I ran 6 crystals with the rutile structure through Quantum ESPRESSO at the rVV10 level. The table gives their lattice parameter a and band gap.

```
crystal   a (Å)  band gap (eV)
SiO2     4.2478          4.865
CS2      5.1509          2.545
Se2C     5.4829          1.900
Te2C     6.7642          0.307
WO2      5.0258          0.000
AuO2     4.6454          0.000
```

There is no clear trend between lattice parameter a and band gap in these crystals. SiO2 has the smallest lattice parameter a here, 4.2478 Å. At the other end is Te2C, with 6.7642 Å. Of these crystals, 3 contain oxygen. Their mean lattice parameter a is 4.6397 Å, against 5.7993 Å for the rest.